## Results for crystals that contain carbon: volume per atom, electron mean free path at 300 K and c-axis phonon-limited resistivity at 300 K

The volume per atom, electron mean free path at 300 K and c-axis phonon-limited resistivity at 300 K shown here for 8 crystals that contain carbon come from r2SCAN calculations run in the unnamed code.

```
crystal   structure  volume per atom (Å³)  electron mean free path at 300 K (nm)  c-axis phonon-limited resistivity at 300 K (μΩ cm)
Nb3VCN3        P3m1                 10.47                                    5.9                                               79.56
V2AlC      P6_3/mmc                 11.83                                    6.8                                               64.27
Hf2CN        P4/mmm                 12.03                                    9.6                                               11.45
TaNb4CN4       P3m1                 10.96                                    9.1                                               93.57
Hf2GaC     P6_3/mmc                 16.20                                    9.9                                               69.85
HfTi2C2N      P-3m1                 10.70                                    9.3                                               17.24
Nb4MoCN4       P3m1                 10.82                                    5.3                                              851.62
Nb2C      CdI2 type                 14.12                                   13.0                                               20.43
```

Of all entries, Hf2GaC has the largest volume per atom, at 16.20 Å³, and Nb3VCN3 the smallest, at 10.47 Å³. Crystals with a longer electron mean free path at 300 K mostly have a larger volume per atom as well.

Compared with V2AlC, HfTi2C2N has the longer electron mean free path at 300 K (9.3 nm against 6.8 nm), yet its volume per atom, at 10.70 Å³ against 11.83 Å³, is smaller. Volume per atom averages 11.00 Å³ among the 5 crystals that contain nitrogen and 14.05 Å³ among the others.

It remains open from these calculations whether each crystal can be made. Several of them exist only on paper.